The table lists the density, formation energy and volume per atom of 15 crystals that contain tantalum, calculated with PBEsol in Quantum ESPRESSO. Mean atomic masses are derived from the formulas, not from the calculations.

```
crystal,structure,density (g/cm³),mean atomic mass (u),formation energy (eV/atom),volume per atom (Å³)
Zr2TaSi3C6,P3m1,5.6,43.3,-0.043,12.7
LaTaGe2O8,I-4m2,6.5,49.4,-2.352,12.6
YTaCu2Si4,P4mm,6.9,63.7,-0.442,15.4
TaSi2Ge2C,P3m1,7.1,65.7,0.251,15.4
Ba2TaBiO6,R-3,8.1,76.1,-2.612,15.5
TaNb7N8,Fmm2,9.2,59.0,-1.370,10.6
Ta2NbCr3C6,Pmmm,9.5,56.9,-0.192,10.0
TaAsO,P2_1/c,9.9,90.6,-1.302,15.1
TaVC,P3m1,11.1,81.3,-0.549,12.2
Ta2NbC3,P-6,11.4,81.8,-0.123,11.9
TiTaWN3,Pm,12.6,75.8,-1.277,10.0
Ta3VC4,Pm-3m,12.7,80.2,-0.605,10.5
Ta3CN2,Imm2,14.1,97.1,-1.029,11.4
Ta12Si2GeSn,Fm-3,14.8,151.2,-0.216,16.9
Ta2Ni,I4/mcm,15.3,140.2,-0.245,15.2
```

Extremes of formation energy: maximum 0.251 eV/atom (TaSi2Ge2C), minimum −2.612 eV/atom (Ba2TaBiO6). No trend linking volume per atom to formation energy is evident in the data. Pair with matching volume per atom but differing formation energy: YTaCu2Si4 (15.4 Å³, −0.442 eV/atom) and Ba2TaBiO6 (15.5 Å³, −2.612 eV/atom).